For 13 sulfur-doped crystals that contain oxygen we calculated the gap between filled and empty levels and substitution energy with r2SCAN in VASP 6.6.1, and the results are in the table below.

| crystal | crystal structure | defect | gap between filled and empty levels (eV) | substitution energy (eV) |
|---|---|---|---|---|
| CaNi4O8 | R-3m | S-doped, cell of 26 atoms | 0.06 | 1.197 |
| MnH4Cl2O2 | C2/m | S-doped, cell of 36 atoms | 0.28 | 2.242 |
| Cu2GeO4 | I4_1/amd | S-doped, cell of 28 atoms | 0.45 | 2.771 |
| Ac2BrClO2 | P4mm | S-doped, cell of 24 atoms | 0.86 | 3.008 |
| LiLa2FeO6 | R-3 | S-doped, cell of 40 atoms | 0.88 | 3.851 |
| GaAgO2 | R-3m | S-doped, cell of 28 atoms | 1.09 | 2.921 |
| In2Ge2O7 | Fd-3m | S-doped, cell of 44 atoms | 1.30 | 4.117 |
| KNbO3 | P4mm | S-doped, cell of 40 atoms | 1.31 | 4.309 |
| AlAgO2 | R-3m | S-doped, cell of 52 atoms | 1.76 | 4.059 |
| YCuO2 | R-3m | S-doped, cell of 52 atoms | 2.94 | 2.950 |
| Zr3GeO8 | I-42m | S-doped, cell of 24 atoms | 3.05 | 5.027 |
| ZrO2 | Pca2_1 | S-doped, cell of 24 atoms | 3.39 | 4.950 |
| SrSiO3 | C2/c | S-doped, cell of 30 atoms | 4.73 | 3.318 |

The largest gap between filled and empty levels in the table belongs to S-doped SrSiO3 (4.73 eV), the smallest gap between filled and empty levels to S-doped CaNi4O8 (0.06 eV). On the whole, the substitution energy and the gap between filled and empty levels go up together: a higher substitution energy tends to come with a larger gap between filled and empty levels. S-doped KNbO3 and S-doped SrSiO3 do not follow this. The substitution energy of S-doped KNbO3 is higher (4.309 eV versus 3.318 eV), but its gap between filled and empty levels of 1.31 eV is smaller than the 4.73 eV of S-doped SrSiO3.

The defect energies refer to neutral defects, with atoms taken from or given to the pure elements.